## Ionisation energy, electron affinity and minimum direct gap of films with (010) faces that contain nitrogen

For this exercise we take 14 films with (010) faces that contain nitrogen and tabulate their ionisation energy, electron affinity and minimum direct gap, values that were calculated with HSE06@PBE using GPAW 26.7.0. We start from structures that had already been relaxed with PBEsol.

```
crystal         crystal structure                     film  ionisation energy (eV)  electron affinity (eV)  minimum direct gap (eV)
Al3Ga2P4N(010)                 Cm                    3.7 Å                   6.363                     3.2                     3.13
RbC2N3(010)                  Pbcm                    9.8 Å                   6.960                     1.4                     5.57
Si2CN4(010)                P2_1/m                    6.9 Å                   6.063                     3.9                     2.18
Na2LiN3O6(010)               Imm2                   10.3 Å                   6.478                     2.1                     4.48
ZnGeN2(010)                P2_1/c                   12.7 Å                   6.825                     3.9                     2.92
Si2N2O(010)                Cmc2_1                   11.0 Å                   7.540                     2.9                     4.76
Al2GaN3(010)                    –  14 Å, Al at the surface                   6.553                     2.9                     3.84
AlB3PN3(010)                   Cm                    4.2 Å                   5.873                     4.3                     1.54
B4PN3(010)                     Cm                    5.4 Å                   6.412                     2.6                     3.83
GaAl3N4(010)                   Cm                    6.3 Å                   6.768                     2.9                     3.83
Al3InN4(010)                   Cm                    6.4 Å                   6.436                     3.5                     2.95
Ga3AlN4(010)                   Cm                    7.9 Å                   6.659                     3.4                     3.22
GaInN2(010)                Pmc2_1                   11.7 Å                   5.863                     4.4                     1.43
AlGaPN(010)                    Cm                    7.0 Å                   5.340                     3.5                     1.81
```

There is a general tendency for the minimum direct gap to be smaller in crystals whose electron affinity is larger, even if not every pair follows it. One exception is ZnGeN2(010) compared with AlGaPN(010). Its electron affinity of 3.9 eV exceeds the 3.5 eV of AlGaPN(010), while its minimum direct gap of 2.92 eV is larger than the 1.81 eV of AlGaPN(010). We find another departure from the pattern in Si2N2O(010) and B4PN3(010). With 2.9 eV, the electron affinity of Si2N2O(010) is larger than the 2.6 eV of B4PN3(010), and yet the minimum direct gap of Si2N2O(010), 4.76 eV, is larger than that of B4PN3(010), 3.83 eV. The minimum direct gap ranges from 1.43 eV for GaInN2(010) up to 5.57 eV for RbC2N3(010).